**A table of band gaps for crystals of two elements**

For 12 crystals of two elements we calculated the band gaps with HSE06@PBE, using GPAW, and the results are collected in the table below. Before the calculations, the structures were relaxed with a different method, PBE. The mean atomic mass needs no calculation, as it follows from the formula alone.

| crystal | structure | mean atomic mass (u) | band gap (eV) |
|---|---|---|---|
| WSe3 | Pbca | 105.19 | 0.77 |
| CdSb2 | Pna2_1 | 118.64 | 0.98 |
| CdSe | P6_3mc | 95.69 | 1.24 |
| GeO2 | Pa-3 | 34.88 | 2.14 |
| GaN | P6_3/mmc | 41.87 | 2.19 |
| BeTe | wurtzite | 68.31 | 2.89 |
| K2S | antifluorite | 36.75 | 3.22 |
| SnO2 | P6_222 | 50.24 | 3.47 |
| AlN | zinc blende | 20.49 | 4.59 |
| ZnF2 | fluorite | 34.46 | 5.52 |
| BiF3 | P6_3/mmc | 66.49 | 6.64 |
| BeH2 | P3_121 | 3.68 | 6.99 |

Across the table, the band gap ranges from 0.77 eV for WSe3 to 6.99 eV for BeH2. As a rule, though not in every case, the crystals with a larger band gap are those with a lower mean atomic mass. BiF3 and GeO2 run against this tendency. Although the band gap of BiF3 is larger, 6.64 eV as against 2.14 eV, its mean atomic mass (66.49 u) is higher than that of GeO2 (34.88 u).